## Calculated shear modulus, density and minimum optical phonon frequency of crystals of space group Cmmm that contain germanium

Here are the shear modulus, density and minimum optical phonon frequency I calculated for 8 crystals of space group Cmmm that contain germanium, using PET-OMAD-S as implemented in UPET 0.3.1.

| crystal | shear modulus (GPa) | density (g/cm³) | min. optical phonon at Γ (cm⁻¹) |
|---|---|---|---|
| WSiGe | 153 | 11.135 | 136 |
| Si2GeSnO8 | 143 | 5.605 | 147 |
| TaWSi2Ge2 | 131 | 10.716 | 133 |
| SrHfCu8Ge2 | 49 | 8.777 | 56 |
| Hf4Si3Ge | 33 | 10.347 | 89 |
| BaHfInGe2 | 21 | 7.883 | 30 |
| Ta4Si3Ge | 63 | 11.666 | -94 |
| Si3GeO8 | 186 | 4.786 | 185 |

The shear modulus ranges from 21 GPa for BaHfInGe2 up to 186 GPa for Si3GeO8. The minimum optical phonon frequency follows the shear modulus fairly well, in the sense that crystals whose shear modulus is higher mostly have a higher minimum optical phonon frequency too.

Ta4Si3Ge and Hf4Si3Ge go against the trend. With a shear modulus of 63 GPa, Ta4Si3Ge lies above Hf4Si3Ge at 33 GPa, while its minimum optical phonon frequency is lower, at -94 cm⁻¹ against 89 cm⁻¹. Averaged over the 3 crystals that contain hafnium, the shear modulus is 34 GPa, compared with 135 GPa for the rest. In the phonon table, any negative frequency should be read as an imaginary one. Where one appears, the structure is not stable in this form. These calculations do not settle whether each of these crystals can be made, and some of them exist only on paper.